## Results for films with (100) faces: minimum direct gap and electron affinity

Below you find the minimum direct gap and electron affinity for 11 films with (100) faces. The numbers are calculated values. We used HSE06 in VASP. The crystal structures were relaxed beforehand with a different method, PBE.

```
crystal        crystal structure             film  minimum direct gap (eV)  electron affinity (eV)
Li3PSe4(100)               I-42m           14.9 Å                     2.32                    3.75
PbSbBrO2(100)               I4mm            7.9 Å                     2.78                    3.39
GeSnO4(100)              P-42_1m            7.0 Å                     3.13                    6.05
Al3Sb2P(100)               I-4m2            4.2 Å                     1.91                    3.54
SiSn(100)                   Pmm2  6.4 Å, H-capped                     2.03                    3.07
Al2CO(100)                  Ima2            7.9 Å                     1.22                    4.23
Li4AgCl5(100)             I4/mmm            5.6 Å                     2.77                    2.95
K4NaCl5(100)                C2/m            6.4 Å                     4.14                    1.78
TiO2(100)               I4_1/amd            3.8 Å                     4.70                    4.27
GaIn2Sb3(100)              I-4m2            6.9 Å                     0.95                    4.17
NbCuO3(100)                 C2/m           10.2 Å                     2.55                    3.74
```

In this table, the minimum direct gap and the electron affinity show no clear relation. The largest electron affinity belongs to GeSnO4(100) (6.05 eV). The smallest electron affinity belongs to K4NaCl5(100) (1.78 eV).